We calculate the effective electron mass and band gap of 9 crystals that contain tantalum. We use r2SCAN and run the calculations in GPAW. The table below shows the results. PBEsol provides the relaxed structures. The calculations here start from them. The column of mean atomic mass needs no calculation. The formula determines it.

| crystal | structure | electron mass (mₑ) | band gap (eV) | mean atomic mass (u) |
|---|---|---|---|---|
| LiTaO3 | P4/mbm | 0.47 | 2.91 | 47 |
| LuTaO4 | P2/c | 1.99 | 4.52 | 70 |
| KTaO3 | cubic perovskite | 0.42 | 2.62 | 54 |
| TaCu3SeS3 | R3m | 1.16 | 1.97 | 68 |
| KCaZrTaO6 | F-43m | 0.49 | 3.28 | 45 |
| LiTaNbAgO6 | R3 | 1.36 | 2.39 | 48 |
| LiTa2AgO6 | R3 | 0.90 | 2.54 | 57 |
| YTaSi2O8 | I-4m2 | 2.07 | 3.95 | 38 |
| TaGaC2 | P6_3mc | 0.56 | 0.71 | 69 |

At the top of the effective electron mass scale stands YTaSi2O8, with 2.07 mₑ. At the bottom stands KTaO3, with 0.42 mₑ. Compare the band gap with the effective electron mass. No clear trend links them in this set.